The values in this table are calculated volume per atom and density for 17 crystals that contain aluminium, obtained with PBEsol as implemented in VASP 6.6.1. Unlike the other columns, the mean atomic mass follows directly from each formula.

```
crystal               volume per atom (Å³)  density (g/cm³)  mean atomic mass (u)
AlNiF5 (Immm)                         11.3              3.8                 25.81
Y2ScAl2N5 (R3m)                       14.1              4.1                 34.68
Y3Al5N8 (Cm)                          12.9              4.1                 32.11
AlGa4In2P7 (Imm2)                     21.6              4.1                 53.74
LiAlTe2 (P3m1)                        26.0              4.6                 72.28
YScAlN3 (Imm2)                        11.4              4.9                 33.81
YAlGa2N4 (P3m1)                       12.6              5.1                 38.92
Y3Al2N5 (Immm)                        12.3              5.3                 39.07
AlGaB2Sb4 (Pmm2)                      23.1              5.4                 75.67
Al4Tl4SbAs3P4 (P3m1)                  25.5              5.7                 87.24
AlCo (P3m1)                           12.5              5.7                 42.96
LaYAl2O6 (R-3)                        10.4              6.0                 37.78
Nb4Al3C6 (P6_3/mmc)                   11.1              6.1                 40.36
HfAl2 (I4/mmm)                        17.5              7.3                 77.48
AlNiCu2 (F-43m)                       11.6              7.6                 53.19
Al2Cu2Au3Pd2 (P3m1)                   14.7             12.4                109.42
TaAl2W3Mo2 (C2)                       15.4             13.2                122.29
```

Where the volume per atom is larger, the mean atomic mass is mostly higher too. The tendency does not hold for Y3Al5N8 and Nb4Al3C6. Although the volume per atom of Y3Al5N8, 12.9 Å³, is larger than that of Nb4Al3C6, 11.1 Å³, its mean atomic mass of 32.11 u is lower than the 40.36 u of Nb4Al3C6. At 26.0 Å³, the volume per atom of LiAlTe2 is the largest in the table. The smallest is that of LaYAl2O6, at 10.4 Å³. Averaged over the 6 crystals that contain yttrium, the volume per atom is 12.3 Å³. For the rest it is 17.3 Å³.